# C-axis product of resistivity and mean free path, Young's modulus and c-axis Drude plasma energy for crystals of space group I4mm

The table lists 8 crystals of space group I4mm. For each, it gives the c-axis product of resistivity and mean free path, Young's modulus and c-axis Drude plasma energy. The values were calculated with PBEsol in VASP.

```
crystal    c-axis product of resistivity and mean free path (×10⁻¹⁶ Ω m²)  Young's modulus (GPa)  c-axis Drude plasma energy (eV)
Ti2NbCN2                                                           16.660                 489.36                            4.239
Zr2NbCN2                                                           19.807                 425.24                            4.014
TiWGe                                                              14.652                 264.44                            3.855
Hf2NbCN2                                                           21.461                 447.46                            3.813
TiAlIr                                                             13.921                 209.82                            3.803
TiAlAg                                                             19.142                 159.86                            3.430
TiAlRu                                                             13.675                 207.55                            2.936
SrMg2InGe                                                          42.827                  76.62                            2.862
```

Young's modulus and c-axis Drude plasma energy tended to rise together. A higher Young's modulus usually came with a higher c-axis Drude plasma energy. Compare Hf2NbCN2 with Zr2NbCN2. The Young's modulus of Hf2NbCN2 was 447.46 GPa, that of Zr2NbCN2 was 425.24 GPa. The c-axis Drude plasma energy came to 3.813 eV and 4.014 eV. So the c-axis Drude plasma energy of Hf2NbCN2 was lower, against the tendency.